For each of 8 films with (001) faces, the table lists the electron affinity, band gap and ionisation energy. These are computed values, obtained with rev-vdW-DF2 as implemented in CP2K 2026.2. The calculations used structures that had first been relaxed with PBEsol.

| crystal | crystal structure | film | electron affinity (eV) | band gap (eV) | ionisation energy (eV) |
|---|---|---|---|---|---|
| BaO(001) | rock salt | 11.2 Å | 1.49 | 1.8 | 3.32 |
| ScAlN2(001) | I4_1/amd | 4.2 Å | 2.80 | 1.0 | 3.85 |
| Sc4InN5(001) | I4/m | 6.8 Å | 2.96 | 1.2 | 4.18 |
| TaNO(001) | C2/m | 6.4 Å | 4.29 | 2.0 | 6.25 |
| SiO2(001) | P4_12_12 | 5.3 Å | 4.33 | 3.6 | 7.97 |
| TaInSe2S2(001) | P2_1/c | 6.3 Å | 4.98 | 0.8 | 5.82 |
| GaInO3(001) | C2/m | 11.8 Å | 6.22 | 0.6 | 6.79 |
| LiAgF4(001) | P2_1/c | 4.0 Å | 7.04 | 1.7 | 8.71 |

If one sorts the crystals by ionisation energy, the electron affinity mostly increases along with it: a higher ionisation energy tends to come with a larger electron affinity. Compare TaNO(001) with TaInSe2S2(001). The ionisation energy of TaNO(001) is higher (6.25 eV against 5.82 eV), while its electron affinity is smaller (4.29 eV against 4.98 eV), contrary to the tendency. The electron affinity ranges from 1.49 eV for BaO(001) to 7.04 eV for LiAgF4(001).